Computed band gap, energy above the bulk, mean nearest-neighbour distance and layer spacing for sheets that contain selenium

PBE+D4 calculations performed in VASP provide the band gap, energy above the bulk, mean nearest-neighbour distance and layer spacing of the 7 sheets that contain selenium collected here.

```
crystal	form	band gap (eV)	energy above the bulk (J/m²)	mean nearest-neighbour distance (Å)	layer spacing (Å)
In2TeSe	2 layers	0.77	0.32	2.7532	8.5000
Bi2Se3	3 layers	0.39	0.39	2.9018	9.5094
Sb2Se3	3 layers	0.17	0.40	2.8325	9.3923
Sb2TeSe2	3 layers	0.34	0.42	2.8757	9.5760
Bi2Te2Se	3 layers	0.39	0.42	3.0540	9.9448
GaInSe3	2 layers	0.00	0.43	2.5059	9.5529
Sb2Te2Se	3 layers	0.20	0.58	2.9615	9.7905
```

A larger layer spacing is, for most entries, accompanied by a larger mean nearest-neighbour distance. GaInSe3 and Sb2Se3 run counter to this tendency. With 9.5529 Å, GaInSe3 has a larger layer spacing than Sb2Se3 with 9.3923 Å, but a smaller mean nearest-neighbour distance: 2.5059 Å compared with 2.8325 Å.